**Results for crystals of three elements: volume per atom, bulk modulus and density**

The table below lists the volume per atom, bulk modulus and density of 10 crystals of three elements, calculated with PBE in GPAW 26.7.0. It is usual for PBE to give slightly larger volumes than measurement, and therefore slightly lower densities.

| crystal | structure | volume per atom (Å³) | bulk modulus (GPa) | density (g/cm³) |
|---|---|---|---|---|
| CaGa2Se4 | I-4 | 27.88 | 21.6 | 4.22 |
| MnInCu2 | Heusler | 14.91 | 105.5 | 8.26 |
| HfTa3C4 | Pm-3m | 11.52 | 306.1 | 13.87 |
| ZnHgSe2 | R3m | 26.97 | 48.5 | 6.53 |
| Rb2WCl6 | Fm-3m | 29.20 | 10.6 | 3.57 |
| YNbO4 | P2_1 | 12.18 | 134.4 | 5.58 |
| Si3Ge4Pb | P-43m | 24.38 | 59.8 | 4.95 |
| ZnGeP2 | I-42d | 20.55 | 75.2 | 4.04 |
| WSiAs | P4/nmm | 15.70 | 169.3 | 10.11 |
| BaMgTe4 | P2_1/c | 36.34 | 28.0 | 5.12 |

Crystals with a higher bulk modulus tend to have a higher density as well, although the relation is not strict. A counterexample is provided by ZnGeP2 and BaMgTe4. The former has the higher bulk modulus, 75.2 GPa as opposed to 28.0 GPa, but the lower density, 4.04 g/cm³ as opposed to 5.12 g/cm³. The highest density in the table belongs to HfTa3C4 (13.87 g/cm³), whereas the lowest density is found for Rb2WCl6 (3.57 g/cm³).